The table lists the maximum atomic spin moment, degree of spin polarisation near the Fermi level and density of states near the Fermi level of 9 crystals of space group P-6m2, calculated with LDA in SIESTA 5.4.2. Before these calculations, the structures were relaxed with PBEsol.

| crystal | max. spin moment of an atom (μB) | degree of spin polarisation (%) | DOS within 0.2 eV of the Fermi level (states/eV per atom) |
|---|---|---|---|
| Fe4HgPb | 2.587 | 60.0 | 1.1 |
| FeCo2Pd | 2.396 | 64.4 | 1.2 |
| Mn3Fe3Pb2 | 1.995 | 31.6 | 0.8 |
| Mn3Fe3Sn2 | 1.889 | 27.7 | 0.8 |
| CoRu2Mo | 1.029 | 2.5 | 1.2 |
| CoNiRu2 | 0.788 | 7.5 | 1.2 |
| HgRu4Pb | 0.703 | 11.2 | 1.4 |
| Co3Pt2Re3 | 0.697 | 23.5 | 1.0 |
| Co2Pt2SiGe | 0.364 | 11.0 | 0.7 |

The highest density of states near the Fermi level in the table belonged to HgRu4Pb (1.4 states/eV per atom), the lowest to Co2Pt2SiGe (0.7 states/eV per atom). Across the entries, the degree of spin polarisation near the Fermi level and the density of states near the Fermi level varied without a clear pattern between them.